## Calculated minimum optical phonon frequency, mean nearest-neighbour distance and maximum zone-centre phonon frequency without LO shift of crystals that contain silicon

The table lists the minimum optical phonon frequency, mean nearest-neighbour distance and maximum zone-centre phonon frequency without LO shift of 8 crystals that contain silicon, all calculated with MACE-MPA-0 in MACE.

\begin{tabular}{lrrr}
\hline
crystal & min. optical phonon at Γ (cm⁻¹) & mean nearest-neighbour distance (Å) & max. phonon at Γ, no LO shift (cm⁻¹) \\
\hline
Ir8SiGe3 (Pmm2) & -99.2 & 2.484 & 352.9 \\
CaSi2 (CdI2 type) & 175.1 & 2.601 & 387.6 \\
Y2SiGeO7 (Cm) & 98.3 & 1.797 & 957.4 \\
Zn2MoSiO7 (Cm) & -35.8 & 1.771 & 935.2 \\
Pd4SiGe (Pmmn) & -94.1 & 2.484 & 333.9 \\
SiGeSnO6 (P2) & -97.5 & 1.702 & 1028.9 \\
TiSiO4 (Pmma) & -104.0 & 1.687 & 1117.3 \\
Ni5Pd3Si8 (Pm) & 99.7 & 2.329 & 375.5 \\
\hline
\end{tabular}

Crystals with a larger mean nearest-neighbour distance mostly had a lower maximum zone-centre phonon frequency without LO shift. One counterexample was CaSi2, whose mean nearest-neighbour distance of 2.601 Å was larger than that of Ir8SiGe3, at 2.484 Å. Its maximum zone-centre phonon frequency without LO shift, 387.6 cm⁻¹, was nevertheless higher than the 352.9 cm⁻¹ found for Ir8SiGe3. The mean nearest-neighbour distance ranged from 1.687 Å for TiSiO4 to 2.601 Å for CaSi2. Negative entries in the phonon table denoted imaginary frequencies. Their presence indicated that the structure was not stable in the form computed.